Listed below are 13 crystals that contain tellurium with their Debye temperature and volume per atom, all calculated with PBEsol using GPAW.

| crystal | elastic Debye temperature (K) | volume per atom (Å³) |
|---|---|---|
| SrTeO3 (P2_1/m) | 273.51 | 16.1 |
| Tl2Te5 (I4/m) | 130.14 | 33.4 |
| GeTe (R3m) | 257.35 | 26.0 |
| Mg3CdTe2SeS (Pmm2) | 204.47 | 28.8 |
| ZnHg2Te2S (P3m1) | 164.44 | 29.1 |
| Ga2Te5 (I4/m) | 190.01 | 30.0 |
| Ag2GeTe3 (Cmc2_1) | 166.86 | 30.1 |
| CdTe (wurtzite) | 160.23 | 33.9 |
| ZnTe (P6_422) | 241.06 | 25.0 |
| Hg3TeS2 (I-4m2) | 144.79 | 28.4 |
| Zn3Te2S (I-4m2) | 252.61 | 24.7 |
| Sn4TeSeS6 (R3m) | 247.77 | 24.6 |
| In2Te5 (I4/m) | 161.97 | 32.9 |

The highest Debye temperature in the table belongs to SrTeO3, at 273.51 K, and the lowest to Tl2Te5, at 130.14 K. Most crystals with a higher Debye temperature show a smaller volume per atom. Ag2GeTe3 has a higher Debye temperature than Hg3TeS2, 166.86 K against 144.79 K. Its volume per atom is nevertheless larger, 30.1 Å³ against 28.4 Å³. Another exception concerns GeTe and Sn4TeSeS6. The Debye temperature of GeTe is higher (257.35 K against 247.77 K), but its volume per atom is larger (26.0 Å³ against 24.6 Å³ for Sn4TeSeS6). Down the group, Ga2Te5 190.01 K, In2Te5 161.97 K, Tl2Te5 130.14 K, the Debye temperature decreases at every step.